Below are minimum direct gaps of 17 crystals that contain oxygen. None of the values is measured. They were computed in SIESTA with WC. All crystal structures come from an earlier relaxation with PBEsol. The formula determines the mean atomic mass. No calculation was involved.

| crystal | structure | minimum direct gap (eV) | mean atomic mass (u) |
|---|---|---|---|
| ScInO3 | P6_3/mmc | 2.297 | 41.6 |
| La2YAlO6 | P4/mmm | 1.736 | 49.0 |
| HfGeO4 | P2/c | 3.377 | 52.5 |
| ZrHfO4 | Cmmm | 3.525 | 55.6 |
| LiScNbBiO6 | Pm | 2.849 | 45.0 |
| SiP2O7 | P6_3/m | 6.066 | 20.2 |
| ScNbO4 | P2/c | 3.503 | 33.6 |
| SrWO4 | I4_1/a | 4.401 | 55.9 |
| Ba3Nb2O8 | R-3m | 4.702 | 55.8 |
| AlCuO2 | P6_3/mmc | 2.615 | 30.6 |
| SrZrO3 | Cmcm | 3.499 | 45.4 |
| ZrTiO4 | P-4m2 | 2.430 | 33.8 |
| HfO2 | Pca2_1 | 4.477 | 70.2 |
| KAlO2 | Fd-3m | 2.981 | 24.5 |
| TiO2 | Pnma | 3.240 | 26.6 |
| BaTiO3 | P6_3/mmc | 1.614 | 46.6 |
| Ta2O5 | Pmmn | 2.657 | 63.1 |

For minimum direct gap, SiP2O7 leads with 6.066 eV. BaTiO3 comes last with 1.614 eV. The mean atomic mass and the minimum direct gap show no clear relation in this table. Mean minimum direct gap: 2.428 eV for the 3 crystals that contain titanium, 3.478 eV for all others.